For each of 13 crystals that contain tin, the volume per atom and density were calculated with PBE, using the unnamed plane-wave code, and are entered in the table.

<table>
<tr><th>crystal</th><th>structure</th><th>volume per atom (Å³)</th><th>density (g/cm³)</th></tr>
<tr><td>Co2Ni2Si7Sn</td><td>Fmm2</td><td>13.98</td><td>5.45</td></tr>
<tr><td>ZrSnPb2O6</td><td>P4mm</td><td>14.58</td><td>8.21</td></tr>
<tr><td>Cd2Ni3Sn2</td><td>C2/m</td><td>18.15</td><td>8.34</td></tr>
<tr><td>CoAgSn2</td><td>Pmn2_1</td><td>20.07</td><td>8.36</td></tr>
<tr><td>Mg6AlSn</td><td>P-6m2</td><td>21.92</td><td>2.76</td></tr>
<tr><td>Ge3Sn3P8</td><td>R-3m</td><td>22.19</td><td>4.39</td></tr>
<tr><td>Cd2Sn2PbS5</td><td>I4/mmm</td><td>23.90</td><td>5.77</td></tr>
<tr><td>Ag3AuSn4</td><td>C2/m</td><td>23.93</td><td>8.63</td></tr>
<tr><td>ZnPtSn8</td><td>C222</td><td>25.55</td><td>7.86</td></tr>
<tr><td>SiSn</td><td>wurtzite</td><td>27.92</td><td>4.37</td></tr>
<tr><td>Si2Ge3Sn6Pb</td><td>C2</td><td>30.81</td><td>5.36</td></tr>
<tr><td>SnPb3TeSe3</td><td>Cm</td><td>31.48</td><td>7.28</td></tr>
<tr><td>ZnSnPb4Te6</td><td>P-3m1</td><td>32.97</td><td>7.46</td></tr>
</table>

Range of density: from 2.76 g/cm³ for Mg6AlSn up to 8.63 g/cm³ for Ag3AuSn4. Plotted against the volume per atom, the density would show no clear pattern for these entries. Density = mean atomic mass (u) / volume per atom (Å³), multiplied by 1.6605 to give g/cm³. Cd2Sn2PbS5 and Ag3AuSn4 have nearly the same volume per atom (23.90 Å³ and 23.93 Å³) but clearly different densities (5.77 g/cm³ and 8.63 g/cm³). For the 3 entries that contain silicon, the mean density comes to 5.06 g/cm³, against 6.91 g/cm³ for the others. Volumes from PBE tend to be a little too large, which makes the densities a little too low.